# Calculated values of band gaps across crystals of space group R3m that contain oxygen

For 8 crystals of space group R3m that contain oxygen, we report the band gaps as obtained from calculations with G0W0@PBE, run in VASP. The crystal structures used here had already been relaxed with r2SCAN before these calculations were run. Unlike the other columns, the mean atomic mass is not calculated in these runs. It is derived from the formula alone.

| crystal | band gap (eV) | mean atomic mass (u) |
|---|---|---|
| AgCNO | 3.67 | 37.5 |
| KNbO3 | 3.68 | 36.0 |
| AgNO3 | 4.00 | 34.0 |
| YAlO3 | 4.73 | 32.8 |
| ScAlO3 | 4.76 | 24.0 |
| KBrO3 | 6.32 | 33.4 |
| Al2O3 | 6.70 | 20.4 |
| RbClO3 | 8.68 | 33.8 |

A higher mean atomic mass mostly goes together with a smaller band gap in this set, with some exceptions. Set against ScAlO3, RbClO3 breaks the pattern: with 33.8 u its mean atomic mass is higher than the 24.0 u of ScAlO3, but with 8.68 eV its band gap is larger than the 4.76 eV of ScAlO3. The mean atomic mass hardly separates AgNO3 (34.0 u) from KBrO3 (33.4 u), while the band gap does: 4.00 eV against 6.32 eV.